## Calculated surface energy and mean nearest-neighbour distance of films with (001) faces

The values below are calculated, not measured. They give the surface energy and mean nearest-neighbour distance of 11 films with (001) faces, from EAM runs in LAMMPS.

```
crystal	crystal structure	film	surface energy (J/m²)	mean nearest-neighbour distance (Å)
Zr2Ag(001)	I4/mmm	17.9 Å	1.963	2.965
Ag(001)	fcc	16.2 Å	0.702	2.878
AlAg8(001)	I4/mmm	8.1 Å	0.986	2.841
AgAu4(001)	Immm	22.1 Å	1.221	2.807
Ta(001)	bcc	4.9 Å	2.289	2.803
AuPt3(001)	C2/c	9.1 Å	1.073	2.756
Mo(001)	bcc	7.8 Å	2.474	2.721
W2Mo(001)	I4/mmm	9.5 Å	3.211	2.721
Ru(001)	fcc	15.2 Å	2.865	2.712
W(001)	bcc	11.0 Å	2.721	2.702
Fe(001)	bcc	21.3 Å	2.464	2.485
```

Crystals with a higher surface energy mostly have a smaller mean nearest-neighbour distance. There are exceptions. Fe(001) and W2Mo(001) are a counterexample. With 3.211 J/m² against 2.464 J/m², W2Mo(001) has the higher surface energy. But its mean nearest-neighbour distance is larger: 2.721 Å, against 2.485 Å for Fe(001).

The surface energy ranges from 0.702 J/m² for Ag(001) to 3.211 J/m² for W2Mo(001). Of the crystals here, 4 contain silver. For them the mean surface energy is 1.218 J/m², against 2.442 J/m² for the others.